The 13 crystals that contain carbon in the table come with their net spin moment per atom and Fermi velocity. These are PBEsol results from FLEUR. The column for mean atomic mass comes from the formula alone.

```
crystal  structure  net moment per atom (μB)  mean Fermi velocity (×10⁵ m/s)  mean atomic mass (u)
Gd2C          R-3m                     5.065                             2.8                   109
ErNbC2        R-3m                     0.687                             0.4                    71
NbCrC2      P4/mmm                     0.421                             3.2                    42
ErZrC2        R-3m                     0.723                             0.6                    71
CrMoC2      P4/mmm                     0.414                             3.3                    43
ErTaC2        R-3m                     0.690                             0.4                    93
HfVSiC         R3m                     0.000                             2.5                    67
HfCrC2      P4/mmm                     0.383                             3.1                    64
TaCrC2        R-3m                     0.383                             3.7                    64
VFeC          P3m1                     0.291                             2.3                    40
VMnC2         Amm2                     0.098                             2.7                    32
TaCrC2      P4/mmm                     0.487                             3.1                    64
ErVC2         R-3m                     0.678                             0.5                    61
```

Crystals with a higher mean atomic mass mostly have a larger net spin moment per atom as well. The tendency does not hold for HfVSiC compared with NbCrC2. HfVSiC has the higher mean atomic mass, 67 u against 42 u. Its net spin moment per atom of 0.000 μB is still smaller than the 0.421 μB of NbCrC2. One element moves down its group in ErVC2 0.678 μB, ErNbC2 0.687 μB, ErTaC2 0.690 μB. Each step raises the net spin moment per atom. The net spin moment per atom ranges from 0.000 μB for HfVSiC to 5.065 μB for Gd2C.